Crystals of space group P-6m2 compared by density, elastic constant C11 and elastic constant C33

The following table gives calculated density, elastic constant C11 and elastic constant C33 for 10 crystals of space group P-6m2. The calculations used MACE-MPA-0 and were carried out in MACE 0.3.16. Do not count the mean atomic mass among the computed results. It is fixed by the formula.

```
crystal	density (g/cm³)	mean atomic mass (u)	C11 (GPa)	C33 (GPa)
Ir4SiGe	16.9	144.9	351.79	391.79
Ta3Mn3Sn2	11.4	118.1	171.56	167.19
TaW4C5	15.5	97.6	763.65	834.01
BaLaZn2Ge2	5.9	92.0	101.18	76.49
Cu6PtRh	11.0	84.9	222.71	262.94
Ti12In2TlSn	6.4	70.4	136.41	194.80
Al2Ni7Sn2	7.8	63.8	229.50	248.61
TiCo4Ge	8.3	59.4	302.94	355.60
MnAl9HgMo	4.8	49.5	125.91	39.31
Li2NbCuO4	4.1	29.3	131.38	49.89
```

The highest elastic constant C33 in the table belongs to TaW4C5, and the lowest elastic constant C33 belongs to MnAl9HgMo. The table shows a positive tendency between elastic constant C33 and elastic constant C11. A higher elastic constant C33 mostly comes with a higher elastic constant C11. When BaLaZn2Ge2 and MnAl9HgMo are compared, the tendency is reversed: BaLaZn2Ge2 has the higher elastic constant C33, 76.49 GPa against 39.31 GPa, yet its elastic constant C11 is lower, 101.18 GPa against 125.91 GPa.

Keep in mind that these calculations say nothing about whether every crystal listed can actually be made. Some are known only on paper.